**Comparing density of states near the Fermi level and volume per atom across crystals that contain aluminium**

The density of states near the Fermi level and volume per atom shown below were not measured but calculated, with r2SCAN in VASP 6.6.1, for 10 crystals that contain aluminium.

\begin{tabular}{lrrr}
\hline
crystal & structure & DOS within 0.2 eV of the Fermi level (states/eV per atom) & volume per atom (Å³) \\
\hline
SrAl2Ge2 & P-3m1 & 0.1 & 23.104 \\
ZnAl2GeO6 & P-6m2 & 0.1 & 10.387 \\
TiAlNi4 & F-43m & 0.8 & 11.943 \\
Ti2TaAl6 & C222 & 1.0 & 16.606 \\
TiTaAl6 & Cmmm & 0.3 & 15.632 \\
BaAlGe & P-6m2 & 0.5 & 28.430 \\
Hf2AlC & Imm2 & 0.6 & 15.480 \\
TiNbAl2Ru4 & P4/mmm & 0.6 & 14.224 \\
V2AlCu & P3m1 & 0.9 & 13.380 \\
ZrAlW2C4 & C2/m & 0.3 & 10.744 \\
\hline
\end{tabular}

If we compare the volume per atom with the density of states near the Fermi level, no clear pattern appears in these data.

It is worth remembering that such calculations say nothing about whether each of these crystals can be produced, and a few of them exist only on paper.